# Calculated band gap and maximum zone-centre phonon frequency without LO shift of crystals of space group Pmm2

The table below lists the band gap and maximum zone-centre phonon frequency without LO shift I have calculated so far for 6 crystals of space group Pmm2, using PBE in VASP. The mean atomic mass in the table is not a calculated result. It follows directly from the formula of each crystal. I should add that these calculations say nothing about whether every one of these crystals can be made. Some exist only on paper.

```
crystal   band gap (eV)  max. phonon at Γ, no LO shift (cm⁻¹)  mean atomic mass (u)
AlGaBiN            0.00                                 709.9                  79.9
NiCuIrRu           0.00                                 239.4                 103.9
WMoO6              0.22                                 934.6                  47.0
TiVGe2             0.00                                 332.2                  61.0
GaInAsP            0.16                                 305.7                  72.6
Si7Sn              0.31                                 487.5                  39.4
```

As far as I can see, the band gap tends to run against the mean atomic mass: where the mean atomic mass is higher, the band gap is usually smaller. The trend does not hold for GaInAsP and TiVGe2. Although the mean atomic mass of GaInAsP is higher (72.6 u compared with 61.0 u), its band gap of 0.16 eV is larger than the 0.00 eV of TiVGe2.